Computed band gap and density for crystals of space group Cmcm that contain bismuth

For 9 crystals of space group Cmcm that contain bismuth, the band gap and density were calculated with r2SCAN in VASP and are given below. The mean atomic mass follows directly from the composition and is not a calculated quantity.

```
crystal  band gap (eV)  density (g/cm³)  mean atomic mass (u)
YBi2             0.000             9.43                   169
SrBi2            0.000             8.21                   169
CaBi2            0.000             8.11                   153
MgBi2            0.000             8.58                   147
VBiSe4           0.298             5.10                    96
Li2AgBi          0.378             6.30                    83
BiPS4            1.518             3.89                    61
BiCN2F           1.795             6.94                    54
BiPO4            4.344             6.29                    51
```

- In the table, BiPS4 has the lowest density, 3.89 g/cm³, and YBi2 the highest, 9.43 g/cm³.
- Band gap and density mostly move in opposite directions in this set.
- BiCN2F has a larger band gap than VBiSe4, 1.795 eV against 0.298 eV, but a higher density, 6.94 g/cm³ against 5.10 g/cm³. This runs against the trend.